This memo covers 8 crystals of space group P-3m1. Their formation energy, density of states near the Fermi level and volume per atom were calculated with SIESTA using PBEsol, and the results are tabulated below. Unlike the other columns, the mean atomic mass is fixed by the formula and not calculated.

```
crystal,formation energy (eV/atom),mean atomic mass (u),DOS within 0.2 eV of the Fermi level (states/eV per atom),volume per atom (Å³)
TaVC,-0.566,81.30,0.374,12.24
Cu2Pt3,0.213,142.47,1.290,14.65
Co2RuSi6,-0.463,43.05,0.357,13.35
SrIn2H2,-0.389,63.86,0.052,18.95
TaMoN2,-1.087,76.23,0.388,10.24
Nb2CN,-1.089,52.96,0.428,10.78
In3Ni2,-0.134,92.37,0.337,17.48
Ge3C,0.556,57.48,0.113,17.85
```

The volume per atom ranges from 10.24 Å³ for TaMoN2 to 18.95 Å³ for SrIn2H2. Crystals whose volume per atom is larger mostly show a higher formation energy as well. SrIn2H2 and Cu2Pt3 are an exception: the volume per atom of SrIn2H2 is larger (18.95 Å³ against 14.65 Å³), but its formation energy of -0.389 eV/atom is lower than that of Cu2Pt3 (0.213 eV/atom).